# Calculated outward shift of the neighbours, defect formation energy and maximum shift of a host atom of point defects in crystals that contain selenium

Below are 13 point defects in crystals that contain selenium with their outward shift of the neighbours, defect formation energy and maximum shift of a host atom. The values come from calculations with PET-OMat-S, run in UPET 0.3.1.

| crystal | crystal structure | defect | mean outward shift of neighbours (Å) | defect formation energy (eV) | max. shift of a host atom (Å) |
|---|---|---|---|---|---|
| ZrSnSe2S2 | – | Se vacancy, sheet, cell of 35 atoms | 0.35 | 0.8 | 0.4 |
| MnSe | Immm | Se-on-Mn antisite, +2% biaxial strain in the (11-20) plane, cell of 36 atoms | 0.19 | 1.0 | 0.2 |
| PtSnSeS3 | Ima2 | S-on-Pt antisite, cell of 24 atoms | 0.09 | 2.9 | 0.2 |
| AlGaCu2Se4 | I-4 | Se vacancy, cell of 31 atoms | 0.07 | 2.6 | 0.7 |
| CuSe2 | Pnnm | Cu vacancy, cell of 23 atoms | 0.02 | 0.5 | 0.1 |
| ZrHf2Se3S3 | – | S-on-Se antisite (next to 1 Hf and 2 Zr), sheet, cell of 27 atoms | -0.02 | -0.3 | 0.0 |
| WMo2Se4S2 | – | Mo vacancy (next to 6 Se), sheet, cell of 26 atoms | -0.03 | 4.8 | 0.0 |
| VCu3Se4 | P-43m | V vacancy, cell of 31 atoms | -0.05 | 4.5 | 0.1 |
| CdCu2GeSe4 | I-42m | Cu-on-Ge antisite, cell of 32 atoms | -0.05 | 1.0 | 0.2 |
| FeCu2Se2S | P3m1 | Fe-on-Cu antisite (next to 4 S), cell of 36 atoms | -0.06 | -0.3 | 0.2 |
| BiSbTe2Se | – | Te vacancy (next to 1 Bi and 2 Sb), sheet, cell of 19 atoms | -0.10 | 1.5 | 0.2 |
| Cd3Se2S | I-4m2 | Cd vacancy (next to 4 Se), cell of 29 atoms | -0.20 | 3.4 | 0.2 |
| Cd4TeSeS2 | Amm2 | S-on-Te antisite, cell of 32 atoms | -0.21 | -0.5 | 0.2 |

In this table, the maximum shift of a host atom does not clearly track the defect formation energy. The defect formation energy ranges from -0.5 eV for the S-on-Te antisite in Cd4TeSeS2 to 4.8 eV for the Mo vacancy in WMo2Se4S2.